Using r2SCAN within VASP, we calculated the outward shift of the neighbours, maximum shift of a host atom, gap between filled and empty levels and defect formation energy of 12 point defects in crystals that contain zinc. The results are collected in the table.

```
crystal      crystal structure                                               defect  mean outward shift of neighbours (Å)  max. shift of a host atom (Å)  gap between filled and empty levels (eV)  defect formation energy (eV)
Ba2ZnMoO6                Fm-3m                         Mo vacancy, cell of 39 atoms                                  0.27                           0.27                                       0.0                        16.929
ZnCdTe2                  P-4m2                  Te-on-Cd antisite, cell of 32 atoms                                  0.18                           0.31                                       1.1                         2.601
MgZnSe2                   R-3m                         Zn vacancy, cell of 27 atoms                                  0.11                           0.11                                       0.0                         2.536
Zn2TeS                     R3m  Zn vacancy (next to 3 S and 1 Te), cell of 27 atoms                                  0.05                           0.24                                       0.0                         2.367
Mg2ZnO3                   P2/m    Zn-on-Mg antisite (site 3 of 3), cell of 48 atoms                                  0.03                           0.03                                       3.1                         2.960
Mg4ZnCdO6                 P2/m            O vacancy (site 2 of 4), cell of 23 atoms                                 -0.03                           0.29                                       2.2                         4.774
ZnCd5Se3S3                P3m1     S-on-Se antisite (site 3 of 3), cell of 36 atoms                                 -0.09                           0.10                                       1.2                        -0.156
MgZn3O4                   P3m1            O vacancy (site 4 of 8), cell of 47 atoms                                 -0.09                           0.33                                       1.0                         5.882
ZnCd5Te3Se3                 Cm           Se vacancy (site 2 of 3), cell of 35 atoms                                 -0.25                           0.81                                       1.2                         2.941
ZnCd3Se2S2                P3m1          Se vacancy (next to 4 Cd), cell of 31 atoms                                 -0.25                           0.58                                       1.5                         2.751
ZnCd2SeS2                I-4m2                         Cd vacancy, cell of 29 atoms                                 -0.41                           0.83                                       1.3                         3.481
ZnCd4Te5                   R3m           Te vacancy (site 2 of 5), cell of 29 atoms                                 -0.42                           0.82                                       1.1                         2.845
```

The maximum shift of a host atom ranges from 0.03 Å for the Zn-on-Mg antisite in Mg2ZnO3 to 0.83 Å for the Cd vacancy in ZnCd2SeS2. Crystals with a larger maximum shift of a host atom tend to have a smaller outward shift of the neighbours.

One departure from the trend concerns the Te-on-Cd antisite in ZnCdTe2 and the S-on-Se antisite in ZnCd5Se3S3: the maximum shift of a host atom of the Te-on-Cd antisite in ZnCdTe2 is larger (0.31 Å versus 0.10 Å), yet its outward shift of the neighbours (0.18 Å) is larger than that of the S-on-Se antisite in ZnCd5Se3S3 (-0.09 Å). For the 7 entries that contain cadmium, the mean maximum shift of a host atom amounts to 0.53 Å, as against 0.20 Å for the rest.